Listed below are the gap between filled and empty levels and maximum atomic spin moment of 15 point defects in crystals that contain lithium, as calculated with HSE06@PBE using GPAW. The geometries were not relaxed in these calculations but had been optimized earlier with PBE.

| crystal | crystal structure | defect | gap between filled and empty levels (eV) | max. spin moment of an atom (μB) |
|---|---|---|---|---|
| LiF | I4/mmm | Zn-doped, +0.5% biaxial strain in the (001) plane, cell of 32 atoms | 1.20 | 0.408 |
| Li3PO4 | Pmn2_1 | P vacancy, cell of 31 atoms | 2.63 | 0.821 |
| Li2CdSnS4 | Pmn2_1 | As-doped, cell of 32 atoms | 1.60 | 0.290 |
| LiBr | I4/mmm | Br vacancy, +2% biaxial strain in the (001) plane, cell of 31 atoms | 0.98 | 0.014 |
| Cs2LiCl3 | Cmcm | Te-doped, cell of 24 atoms | 1.28 | 0.350 |
| Li2NbBiO6 | R-3 | 16.7% P | 1.58 | 0.280 |
| LiGaS2 | I-42d | As-doped, cell of 32 atoms | 1.45 | 0.290 |
| Li6MoGeO8 | P2 | 6.25% F | 2.22 | 0.738 |
| Li4Br3Cl | Pm-3m | S-doped, cell of 32 atoms | 1.74 | 0.396 |
| Li4BrCl3 | Cmmm | Te-doped, cell of 32 atoms | 1.18 | 0.320 |
| BaLiGaF6 | P312 | H interstitial, cell of 28 atoms | 5.03 | 0.262 |
| LiNbO3 | R-3 | Pb-doped, cell of 40 atoms | 0.91 | 0.353 |
| LiC | Immm | Ga-doped, cell of 32 atoms | 1.45 | 0.186 |
| KLiTa2O6 | Pmm2 | Ta vacancy, cell of 29 atoms | 2.47 | 0.307 |
| LiTaO3 | R3c | Hg-doped, cell of 40 atoms | 1.06 | 0.356 |

For the crystals in the table, the gap between filled and empty levels gives no clear indication of the maximum atomic spin moment. Of the crystals listed, the P vacancy in Li3PO4 has the largest maximum atomic spin moment (0.821 μB) and the Br vacancy in LiBr the smallest maximum atomic spin moment (0.014 μB).